The table below gives the Young's modulus, elastic constant C44, band gap and mean nearest-neighbour distance of 13 crystals of space group I-4m2, all calculated with PBEsol in VASP 6.6.1.

| crystal | Young's modulus (GPa) | C44 (GPa) | band gap (eV) | mean nearest-neighbour distance (Å) |
|---|---|---|---|---|
| MgGaIn2 | 27 | 10 | 0.00 | 3.111 |
| KLiHgTe2 | 22 | 4 | 0.52 | 3.030 |
| KLiCdTe2 | 22 | 4 | 1.34 | 3.021 |
| KLiZnTe2 | 29 | 7 | 1.51 | 2.904 |
| In2BSb3 | 58 | 29 | 0.00 | 2.592 |
| In5SbP4 | 73 | 36 | 0.00 | 2.583 |
| BeCd2Te2S | 56 | 28 | 0.93 | 2.506 |
| NbNiRuSi2 | 229 | 72 | 0.00 | 2.404 |
| WMoB2 | 539 | 233 | 0.00 | 2.091 |
| Al2InAsN2 | 128 | 73 | 0.00 | 2.076 |
| Al2GaAsN2 | 147 | 79 | 0.00 | 2.030 |
| TaVO4 | 143 | 37 | 0.00 | 1.975 |
| Lu2AsPO8 | 184 | 75 | 4.19 | 1.727 |

The table suggests that the Young's modulus tends to be higher in crystals whose elastic constant C44 is higher, at least as a rule. The trend breaks down for Al2GaAsN2 and NbNiRuSi2. Although Al2GaAsN2 has the higher elastic constant C44 of the two (79 GPa and 72 GPa), its Young's modulus is lower than that of NbNiRuSi2 (147 GPa and 229 GPa). If you take the 4 crystals that contain tellurium, their mean Young's modulus comes to 32 GPa, against 170 GPa for the remainder.